Films with (100) faces that contain oxygen: minimum direct gap and electron affinity

PBEsol+D3(BJ) calculations in SIESTA give the minimum direct gap and electron affinity of the 6 films with (100) faces that contain oxygen listed here.

| crystal | crystal structure | film | minimum direct gap (eV) | electron affinity (eV) |
|---|---|---|---|---|
| Si3GeO8(100) | Cmmm | 9.1 Å | 2.74 | 4.98 |
| LaGaO3(100) | – | 8 Å, O at the surface | 2.54 | 3.61 |
| La3Ga3S2O7(100) | – | 8 Å, S at the surface | 1.56 | 4.79 |
| ZnO(100) | P4_2/mnm | 8.3 Å | 1.39 | 4.36 |
| La3Ga3Se2O7(100) | – | 8 Å, Se at the surface | 0.94 | 4.87 |
| ZnCdO2(100) | Pmn2_1 | 10.2 Å | 0.88 | 4.84 |

In this table, minimum direct gap and electron affinity show no clear relation. Of all entries, Si3GeO8(100) has the largest minimum direct gap (2.74 eV) and ZnCdO2(100) the smallest (0.88 eV).